**Table: maximum atomic spin moment, Fermi velocity and degree of spin polarisation near the Fermi level for crystals that contain hafnium**

We ran PBEsol calculations in GPAW 26.7.0 on 11 crystals that contain hafnium and collected their maximum atomic spin moment, Fermi velocity and degree of spin polarisation near the Fermi level in the table below. We list the mean atomic mass for reference only, since it comes from the formula and not from the calculations.

\begin{tabular}{lrrrrr}
\hline
crystal & structure & max. spin moment of an atom (μB) & mean atomic mass (u) & mean Fermi velocity (×10⁵ m/s) & degree of spin polarisation (\%) \\
\hline
HfCrNO & R3m & 1.084 & 65 & 2.6 & 95 \\
HfFeNO & R3m & 2.824 & 66 & 2.0 & 100 \\
HfFeCoNi & Pmm2 & 2.552 & 88 & 2.3 & 66 \\
HfFeCoNi & P4mm & 2.566 & 88 & 2.2 & 64 \\
HfCo3 & Cu3Au type & 1.013 & 89 & 2.4 & 70 \\
Zr2HfCr & Pmmm & 2.097 & 103 & 3.2 & 17 \\
HfV & CsCl type & 1.293 & 115 & 3.3 & 17 \\
HfCr & WC type & 2.027 & 115 & 3.2 & 24 \\
Hf2VNi & P4/mmm & 0.249 & 117 & 3.1 & 2 \\
HfMn & CsCl type & 0.873 & 117 & 3.6 & 68 \\
HfCu & CsCl type & 0.067 & 121 & 2.6 & 1 \\
\hline
\end{tabular}

Of all the entries, HfFeNO has the highest degree of spin polarisation near the Fermi level, at 100 %, and HfCu has the lowest, at 1 %. On the whole, the degree of spin polarisation near the Fermi level goes down as the mean atomic mass goes up. Expect some exceptions. An exception to watch for is HfMn. Its mean atomic mass of 117 u is above the 103 u of Zr2HfCr, and still its degree of spin polarisation near the Fermi level (68 %) is higher than that of Zr2HfCr (17 %).